### Results for point defects in crystals that contain titanium: distance to the site's neighbours and change in volume per atom

We consider 13 point defects in crystals that contain titanium. Their distance to the site's neighbours and change in volume per atom were computed in the unnamed code at the PBEsol level and are listed below.

```
crystal    crystal structure                                                                defect  mean distance to neighbours (Å)  change in volume (%)
Ti3NbCN3                 R3m                                            Mn-doped, cell of 32 atoms                             2.14                 0.086
TiVRuC                 P-3m1                                            Se-doped, cell of 32 atoms                             2.30                 3.653
Ti2Rh                 I4/mmm                                            Ta-doped, cell of 27 atoms                             2.88                 0.562
TiTaNb2C4               P4mm                                             V-doped, cell of 32 atoms                             2.16                -1.200
Ti8C5                   R-3m                                            Ge-doped, cell of 26 atoms                             2.33                 4.263
Ti3Ni13                P-6m2                                                               16.7% V                             2.49                -0.676
Ti2O               CdI2 type                                                               11.1% N                             2.07                 0.220
Ti                       hcp                                            Co-doped, cell of 36 atoms                             2.80                -1.434
Ti2SnC              P6_3/mmc  In-doped, +1.6% biaxial strain in the (0001) plane, cell of 32 atoms                             3.07                 0.282
TiS                NiAs type                                            Se-doped, cell of 36 atoms                             2.52                 0.877
Ti2GaC              P6_3/mmc                                            Sn-doped, cell of 32 atoms                             2.96                 1.099
TiO2                    Pnma                                             W-doped, cell of 24 atoms                             1.96                 1.126
TiAlRu2               P4/mmm                                                              6.25% Ag                             2.69                 0.834
```

At the top of the range lies In-doped Ti2SnC, with a distance to the site's neighbours of 3.07 Å. At the bottom lies W-doped TiO2, with 1.96 Å. For these crystals, the change in volume per atom and the distance to the site's neighbours appear to be unrelated.